The table lists the density and mean nearest-neighbour distance of 13 crystals of space group Cmmm, as calculated with PET-MAD-S 1.6 in UPET. Mean atomic masses are taken from the formulas and are not results of the calculations.

| crystal | density (g/cm³) | mean atomic mass (u) | mean nearest-neighbour distance (Å) |
|---|---|---|---|
| Cr2MoO9 | 3.562 | 28.7 | 1.81 |
| HfGe3O8 | 7.174 | 43.7 | 1.91 |
| WMoO4 | 8.655 | 57.3 | 1.96 |
| La2YTaO7 | 6.791 | 60.0 | 2.15 |
| Hf3NbO8 | 9.845 | 63.0 | 2.16 |
| AlIn3N4 | 7.685 | 53.4 | 2.19 |
| Al4CuPt | 6.101 | 61.1 | 2.52 |
| HfTiSe4 | 6.199 | 90.4 | 2.56 |
| Al7Ir | 5.324 | 47.6 | 2.74 |
| Li3SbTe4 | 5.302 | 81.6 | 2.99 |
| Zr2Ag | 7.781 | 96.8 | 3.01 |
| Te | 6.531 | 127.6 | 3.19 |
| Cs4Br3Cl | 4.283 | 100.9 | 3.67 |

Of all crystals in the table, Cr2MoO9 has the smallest mean nearest-neighbour distance (1.81 Å) and Cs4Br3Cl the largest (3.67 Å). When the crystals are compared by mean atomic mass, those with the higher values are mostly found to have a larger mean nearest-neighbour distance too. This does not hold for every pair. Hf3NbO8 has a higher mean atomic mass than Al7Ir (63.0 u against 47.6 u), but a smaller mean nearest-neighbour distance (2.16 Å against 2.74 Å).